**Notes on crystals of space group C2 that contain sulfur: density and volume per atom**

We look at 13 crystals of space group C2 that contain sulfur in this table. The density and volume per atom were calculated with PBEsol, using Quantum ESPRESSO 7.5.

| crystal | density (g/cm³) | volume per atom (Å³) |
|---|---|---|
| Li6HS2Cl | 1.4 | 16.7 |
| SiS2 | 2.0 | 25.6 |
| ZrSnSe2S2 | 4.1 | 29.1 |
| K2Hg3Si2S8 | 4.4 | 25.0 |
| CuAg5As2S8 | 5.0 | 21.1 |
| ZnCu2GeSe2S2 | 5.1 | 19.7 |
| CdCu2GeSe2S2 | 5.3 | 20.9 |
| ZnHgSnSe2S2 | 5.7 | 25.2 |
| In2Cu2Te3S | 5.9 | 27.1 |
| Cd4Hg2Te4SeS | 6.4 | 31.8 |
| Zn4Hg2Te4SeS | 6.5 | 27.5 |
| In2Au2S3O3 | 7.3 | 17.5 |
| CdHg2S3 | 7.3 | 23.1 |

Sort the crystals by the density, and the volume per atom shows no clear pattern. A useful rule: density equals mean atomic mass over volume per atom. If the mass is in u and the volume in Å³, the factor 1.6605 turns the ratio into g/cm³. The mean density is 6.3 g/cm³ for the 3 crystals that contain cadmium. It is 4.7 g/cm³ for all the others.